Computed transverse speed of sound and formation energy for crystals that contain palladium

Below are the transverse speed of sound and formation energy of 9 crystals that contain palladium. All values come from calculations with SevenNet-0 in SevenNet 0.13.0.

```
crystal         structure  transverse speed of sound (km/s)  formation energy (eV/atom)
InCu4Pd             F-43m                               1.7                     −0.0937
Pd4B3                C2/c                               1.9                     −0.1003
Fe7PdPt8             Cmmm                               1.9                     −0.1737
CuAg6Pd5Sn4          Fmm2                               1.2                     −0.2312
Ni3PdGe4               Pm                               1.8                     −0.3395
Ti2PdRuGe4             Pm                               2.1                     −0.5096
Sr3CaIn2Pd4            P1                               1.5                     −0.6777
SrCaInPd2              Cc                               1.5                     −0.6888
PdPtSi       half-Heusler                               1.9                     −0.7186
```

The formation energy gives no clear indication of the transverse speed of sound here. Of all entries, InCu4Pd shows the highest formation energy and PdPtSi the lowest, with −0.0937 eV/atom and −0.7186 eV/atom respectively.